### A survey of mean nearest-neighbour distance, Fermi velocity and elastic constant C12 in crystals of four elements

For 6 crystals of four elements, we collect here the mean nearest-neighbour distance, Fermi velocity and elastic constant C12 as calculated with PBEsol using the unnamed plane-wave code.

| crystal | structure | mean nearest-neighbour distance (Å) | mean Fermi velocity (×10⁵ m/s) | C12 (GPa) |
|---|---|---|---|---|
| ZrNbCN | P3m1 | 2.2289 | 4.9 | 166.2 |
| NbCuRhRu | P4mm | 2.6107 | 4.1 | 241.5 |
| NbNiWMo | F-43m | 2.6801 | 2.6 | 235.4 |
| TiNbAsC | P4/mmm | 2.3766 | 5.5 | 174.6 |
| MnAlFePt | F-43m | 2.5450 | 1.5 | 183.2 |
| MnAlFeCo | F-43m | 2.4304 | 0.9 | 195.8 |

Among these crystals, NbCuRhRu has the highest elastic constant C12 at 241.5 GPa, while ZrNbCN has the lowest at 166.2 GPa. There is a general trend for the elastic constant C12 to be higher where the mean nearest-neighbour distance is larger. NbNiWMo does not fit this tendency: its mean nearest-neighbour distance is larger than that of NbCuRhRu (2.6801 Å against 2.6107 Å), yet its elastic constant C12 is lower (235.4 GPa against 241.5 GPa).